Results for crystals of three elements: Young's modulus and elastic constant C11

Using LAMMPS with Stillinger-Weber, I calculated the Young's modulus and elastic constant C11 of 14 crystals of three elements, as listed below. I took the mean atomic mass directly from the formula, as it did not come out of the calculations.

| crystal | structure | mean atomic mass (u) | Young's modulus (GPa) | C11 (GPa) |
|---|---|---|---|---|
| ZnCd2S3 | P3m1 | 64 | 101.82 | 133.48 |
| Zn3CdS4 | P3m1 | 55 | 83.59 | 128.50 |
| ZnCd7Se8 | P3m1 | 93 | 77.54 | 101.00 |
| Hg6TeS5 | P31m | 124 | 59.32 | 94.59 |
| Hg4Se3S | P3m1 | 134 | 53.58 | 83.81 |
| ZnCdTe2 | P-4m2 | 108 | 52.41 | 81.92 |
| Zn2HgTe3 | P3m1 | 119 | 48.42 | 79.50 |
| Cd4Te3Se | P-4m2 | 114 | 56.66 | 76.20 |
| ZnHg2Te3 | P3m1 | 142 | 43.37 | 73.79 |
| Hg5Te2Se3 | R3m | 150 | 43.88 | 70.22 |
| Hg2TeSe | P-4m2 | 152 | 43.29 | 69.29 |
| Hg2TeSe | P3m1 | 152 | 43.20 | 68.78 |
| Hg3Te2Se | P3m1 | 156 | 41.76 | 67.94 |
| Hg5Te4Se | R3m | 159 | 40.55 | 66.15 |

Crystals with a higher Young's modulus mostly had a higher elastic constant C11 as well. Cd4Te3Se and ZnCdTe2 did not fit this. The Young's modulus of Cd4Te3Se was higher (56.66 GPa against 52.41 GPa), but its elastic constant C11 was lower, 76.20 GPa against 81.92 GPa. The 10 crystals that contain tellurium had a mean Young's modulus of 47.29 GPa, against 79.13 GPa for the rest. Of all the crystals in the table, ZnCd2S3 came out with the highest Young's modulus, 101.82 GPa, while Hg5Te4Se came out with the lowest Young's modulus, 40.55 GPa.